The following table summarises the gap between filled and empty levels and distance to the site's neighbours of 7 rubidium-doped crystals that contain oxygen, each calculated with PBEsol as implemented in VASP 6.6.1.

| crystal | crystal structure | defect | gap between filled and empty levels (eV) | mean distance to neighbours (Å) |
|---|---|---|---|---|
| K3NaS2O8 | P-3m1 | Rb-doped, cell of 42 atoms | 5.4 | 2.68 |
| K3TaO8 | I-42m | Rb-doped, cell of 24 atoms | 3.2 | 2.81 |
| BaSnO3 | cubic perovskite | Rb-doped, cell of 35 atoms | 0.0 | 3.00 |
| BaTiO3 | P4mm | Rb-doped, cell of 40 atoms | 0.0 | 2.87 |
| BaSrNiWO6 | F-43m | Rb-doped, cell of 40 atoms | 0.0 | 2.83 |
| CsHSO4 | P2_1/c | Rb-doped, cell of 28 atoms | 5.6 | 3.23 |
| K3GaO3 | C2/m | Rb-doped, cell of 28 atoms | 2.7 | 2.84 |

Among the crystals in the table, Rb-doped CsHSO4 has the largest distance to the site's neighbours (3.23 Å) and Rb-doped K3NaS2O8 has the smallest distance to the site's neighbours (2.68 Å). Knowing the distance to the site's neighbours of a crystal in this set tells one little about its gap between filled and empty levels. The distance to the site's neighbours hardly distinguishes Rb-doped BaSrNiWO6 (2.83 Å) from Rb-doped K3GaO3 (2.84 Å), but the gap between filled and empty levels does: 0.0 eV against 2.7 eV.